Let us work through a set of 11 crystals of four elements. Their band gap and formation energy were calculated with CP2K 2026.2 at the PBE+D4 level and are listed below. Keep in mind that PBE+D4 tends to give band gaps that are smaller than measured values. Whether every crystal here can actually be made is not something these calculations show. Some of them are known only on paper.

```
crystal            band gap (eV)  formation energy (eV/atom)
Al2GaInN4 (Pm)               1.7                       −0.89
NaLiAg8Cl10 (P-1)            1.3                       −0.79
AlBSbAs (P3m1)               0.6                        0.09
Ga4As2PN (I-4)               0.4                       −0.32
CsLaAl2As2 (Pm)              0.3                       −0.41
CaLiAlAs2 (Pmmm)             0.0                       −0.20
SrZnAlSi2 (P3m1)             0.0                       −0.16
CaCuTeO (Pmmm)               0.0                       −0.68
LaSbBr2N2 (Pmm2)             0.0                       −0.63
CaCuSO (Pmmm)                0.0                       −1.23
CaCuSeO (Pmmm)               0.0                       −1.03
```

If we sort the crystals by band gap, the formation energy values come out in no recognisable order. The highest formation energy in the table belongs to AlBSbAs (0.09 eV/atom). The lowest belongs to CaCuSO (−1.23 eV/atom).